### Formation energy, density and mean nearest-neighbour distance of crystals that contain gallium from calculation

For this numerical experiment the formation energy, density and mean nearest-neighbour distance of 16 crystals that contain gallium were calculated with PBE, using VASP 6.6.1, and the results are collected in the following table. No calculation was needed for the mean atomic mass, which is obtained directly from the chemical formula.

```
crystal,structure,mean atomic mass (u),formation energy (eV/atom),density (g/cm³),mean nearest-neighbour distance (Å)
Mg14AlGa,P-6m2,27.3,-0.0110,2.074,3.108
GaB2P3,I-4m2,30.7,-0.2285,3.539,2.066
LiGaSe2,R3m,58.7,-0.8172,4.036,2.406
GaCuS2,P3m1,49.3,-0.4817,4.204,2.271
Ga5AsP3N,Cm,53.0,-0.3046,4.567,2.238
Al3GaIn2N6,P31c,38.7,-0.6621,5.124,1.954
GaIn2As3,P3m1,87.4,-0.2490,5.234,2.584
Ga2In4Sb3As3,P-4m2,99.1,-0.1651,5.322,2.670
Ga3InN4,P3m1,47.5,-0.2691,6.158,1.985
GaIn4Bi3As2,I-4m2,130.6,-0.0471,6.313,2.788
AlGaIn6N8,Pm,56.1,-0.1118,6.322,2.072
Ga3In4N7,R3m,54.7,-0.0679,6.388,2.048
GaIn10Sn,C2,111.4,0.0214,6.840,3.312
EuGa4,I4/mmm,86.2,-0.4478,6.865,2.719
GaCoCuAs,Pmn2_1,66.8,-0.1205,7.765,2.361
Ga2AuPd,Heusler,110.7,-0.2957,11.313,2.764
```

- The density of Ga2AuPd, 11.313 g/cm³, is the highest in the set, whereas that of Mg14AlGa, 2.074 g/cm³, is the lowest.
- The mean atomic mass and the density broadly rise together: crystals whose mean atomic mass is higher usually also have a higher density.
- An exception to the trend appears when LiGaSe2 is compared with Ga3InN4. The mean atomic mass of LiGaSe2, 58.7 u, is higher than that of Ga3InN4, 47.5 u, and still its density is lower, 4.036 g/cm³ against 6.158 g/cm³.
- Even with its heavier atoms, LiGaSe2 ends up less dense than Ga3InN4. The volume per atom of LiGaSe2 is 24.133 Å³, compared with 12.809 Å³ for Ga3InN4, and as density equals mean atomic mass divided by volume per atom, this explains the difference.
- The same kind of deviation also occurs for GaIn2As3 relative to Ga3In4N7, where a higher mean atomic mass (87.4 u versus 54.7 u) is accompanied by a density that is lower (5.234 g/cm³ versus 6.388 g/cm³).
- For GaIn2As3, the mean atomic mass is higher than for Ga3In4N7, yet the density is lower. The reason lies in the volume per atom: 27.714 Å³ for GaIn2As3 against 14.231 Å³ for Ga3In4N7. Because density is the mean atomic mass divided by this volume, the roomier packing decides the comparison.
- With mean atomic mass values of 111.4 u and 110.7 u, GaIn10Sn and Ga2AuPd are nearly equal in this respect, while their density values, 6.840 g/cm³ and 11.313 g/cm³, are clearly apart.